I calculated the outward shift of the neighbours, gap between filled and empty levels and maximum shift of a host atom of 14 oxygen vacancies with PBE. The program used was Quantum ESPRESSO 7.5. The results are collected in the table.

```
crystal,crystal structure,defect,mean outward shift of neighbours (Å),gap between filled and empty levels (eV),max. shift of a host atom (Å)
SiO2,C2,"O vacancy (site 7 of 8), cell of 23 atoms",-0.21,4.765,0.389
CaSO4,F-43m,"O vacancy, cell of 23 atoms",-0.32,4.209,0.320
SiGe3O8,C2,"O vacancy (site 4 of 4), cell of 23 atoms",-0.28,3.661,0.369
SiGeO4,Cmmm,"O vacancy (next to 1 Ge and 2 Si), cell of 23 atoms",-0.17,3.023,0.720
Si3GeO8,Cmmm,"O vacancy (site 2 of 3), cell of 23 atoms",-0.06,2.909,0.449
Cd2SeSO8,Pm,"O vacancy (site 2 of 6), cell of 23 atoms",-0.24,2.443,0.445
Hf2SiGeO8,I-4,"O vacancy (next to 1 Si), cell of 23 atoms",-0.20,2.373,0.206
Sc2AsPO8,I-4m2,"O vacancy (next to 1 P), cell of 35 atoms",-0.15,2.236,0.234
Mg2ZnO3,P-3m1,"O vacancy (next to 3 Mg and 3 Zn), +1.2% biaxial strain in the (0001) plane, cell of 23 atoms",-0.04,1.951,0.147
SrSb2O6,P-31m,"O vacancy, cell of 26 atoms",-0.05,1.473,0.175
Mg3ZnO4,Pm-3m,"O vacancy (next to 6 Mg), cell of 31 atoms",0.02,1.373,0.019
Li3VO4,Pmn2_1,"O vacancy (site 3 of 3), cell of 31 atoms",0.21,0.966,0.210
Sr2ScNbO6,I4/m,"O vacancy (6-fold site), cell of 29 atoms",0.03,0.000,0.049
ScTaO4,Cmmm,"O vacancy (next to 2 Sc and 1 Ta), cell of 23 atoms",0.06,0.000,0.158
```

The table spans values of the outward shift of the neighbours from -0.32 Å to 0.21 Å. The top value is found for the O vacancy in Li3VO4. The bottom value is found for the O vacancy in CaSO4. The columns for outward shift of the neighbours and gap between filled and empty levels show a trend. The gap between filled and empty levels mostly decreases as the outward shift of the neighbours increases.

One exception can be seen when the O vacancy in SiO2 is compared with the O vacancy in SiGe3O8. The O vacancy in SiO2 has the larger outward shift of the neighbours, -0.21 Å against -0.28 Å. But its gap between filled and empty levels is larger, 4.765 eV against 3.661 eV. The 5 crystals that contain silicon have a mean outward shift of the neighbours of -0.18 Å. The other crystals have a mean outward shift of the neighbours of -0.05 Å.